## Effective electron mass and minimum direct gap of crystals that contain antimony

The rows hold 6 crystals that contain antimony. Their effective electron mass and minimum direct gap are calculated values, obtained with PBEsol in VASP. All crystal structures had been relaxed with PBE before these calculations. Mean atomic mass comes from the formula alone, not from the calculations.

| crystal | structure | electron mass (mₑ) | minimum direct gap (eV) | mean atomic mass (u) |
|---|---|---|---|---|
| Al5BiSb4 | I-4m2 | 0.05 | 0.828 | 83.09 |
| Al6BiSb5 | P-4m2 | 0.06 | 0.887 | 81.64 |
| BiSbTe2S | C2/m | 0.15 | 0.388 | 123.60 |
| Sr4Sb2O | I4/mmm | 0.21 | 1.058 | 87.14 |
| Zn3Sb2O8 | C2/c | 0.29 | 1.314 | 43.67 |
| TaSbO5 | I4mm | 0.92 | 1.880 | 54.67 |

Minimum direct gap and effective electron mass go together, as a rule. A larger minimum direct gap mostly comes with a larger effective electron mass. Al5BiSb4 and BiSbTe2S go against this. Al5BiSb4 has the larger minimum direct gap (0.828 eV against 0.388 eV) but the smaller effective electron mass (0.05 mₑ against 0.15 mₑ). The 3 crystals that contain oxygen have a mean effective electron mass of 0.47 mₑ. The others average 0.09 mₑ. The largest effective electron mass belongs to TaSbO5 (0.92 mₑ), and the smallest effective electron mass to Al5BiSb4 (0.05 mₑ).